Listed below are 9 films with (110) faces together with their electron affinity and band gap. All values were obtained from PBEsol calculations performed in CP2K.

| crystal | crystal structure | film | electron affinity (eV) | band gap (eV) |
|---|---|---|---|---|
| Y2ScInN4(110) | P4mm | 11.9 Å | 2.7 | 0.9 |
| Al2AsP(110) | – | 8 Å, P at the surface | 4.6 | 1.1 |
| NbNO(110) | I4_1md | 8.4 Å | 4.8 | 1.9 |
| Li3Cu2I5(110) | – | 10 Å, Cu at the surface | 4.3 | 1.3 |
| SrC2(110) | I4/mmm | 8.7 Å | 3.1 | 1.5 |
| In2SbP(110) | – | 9 Å, P at the surface | 4.3 | 0.5 |
| In2SbAs(110) | – | 9 Å, As at the surface | 3.9 | 0.6 |
| SiGe(110) | zinc blende | 7.9 Å, H-capped | 3.4 | 1.3 |
| AlAs(110) | – | 8 Å, As at the surface | 4.4 | 1.0 |

The values of the band gap and of the electron affinity appear unrelated across these crystals. Values of the electron affinity lie between 2.7 eV, for Y2ScInN4(110), and 4.8 eV, for NbNO(110).